### Calculated elastic constant C11, mean nearest-neighbour distance, elastic constant C44 and maximum zone-centre phonon frequency without LO shift of crystals of space group I-4

Calculations with PET-OMat-S in UPET yielded the elastic constant C11, mean nearest-neighbour distance, elastic constant C44 and maximum zone-centre phonon frequency without LO shift of 9 crystals of space group I-4, which are listed below.

```
crystal     C11 (GPa)  mean nearest-neighbour distance (Å)  C44 (GPa)  max. phonon at Γ, no LO shift (cm⁻¹)
Hf5GeN8           139                               1.9797       70.3                                 792.3
HfMo2SiO8         295                               1.8940       31.9                                 773.5
GeSn5N8           116                               1.9944       75.6                                 720.9
Li4VO4             72                               1.8564       29.6                                 713.8
Be4HgTe5           84                               2.4970       38.7                                 460.9
Pd3P              147                               2.4150       27.2                                 327.2
CdGe2SnP4          80                               2.4501        6.6                                 321.6
ScGaCu2Se4         72                               2.4636       21.3                                 271.1
Cd2GePbAs4         60                               2.5734       27.3                                 231.4
```

The maximum zone-centre phonon frequency without LO shift tends to be higher where the elastic constant C44 is higher, although the trend is not strict. Not all crystals follow this pattern. The elastic constant C44 is higher for Cd2GePbAs4 (27.3 GPa) than for CdGe2SnP4 (6.6 GPa), whereas the maximum zone-centre phonon frequency without LO shift of Cd2GePbAs4 (231.4 cm⁻¹) is lower than that of CdGe2SnP4 (321.6 cm⁻¹).